### Calculated minimum direct gaps of crystals of space group Cmmm

The minimum direct gaps of 8 crystals of space group Cmmm were calculated with SIESTA at the AM05 level and are collected in the table. All structures were relaxed with PBE before these calculations. Unlike the other columns, the mean atomic mass comes straight from the formula rather than from the calculations.

```
crystal	mean atomic mass (u)	minimum direct gap (eV)
La2LuAl3O9	45.2	3.53
La2ScAl3O9	36.5	2.47
Zr2HfSiO8	43.1	2.29
SiGe3O8	31.2	1.63
Zr2TiSiO8	32.2	1.50
VInO4	38.3	0.50
VGaO4	30.8	0.37
VAlO4	23.7	0.16
```

In most cases a crystal with a higher mean atomic mass also has a larger minimum direct gap. Not every pair fits. VInO4 has a mean atomic mass of 38.3 u and SiGe3O8 one of 31.2 u, yet the minimum direct gap of VInO4 (0.50 eV) is smaller than that of SiGe3O8 (1.63 eV). Of the crystals listed, 3 contain vanadium. Their mean minimum direct gap is 0.34 eV, compared with 2.28 eV for the rest. The series VAlO4 0.16 eV, VGaO4 0.37 eV, VInO4 0.50 eV changes one element down a group, and the minimum direct gap increases each time. At the top end, La2LuAl3O9 reaches a minimum direct gap of 3.53 eV, and at the bottom end VAlO4 has 0.16 eV.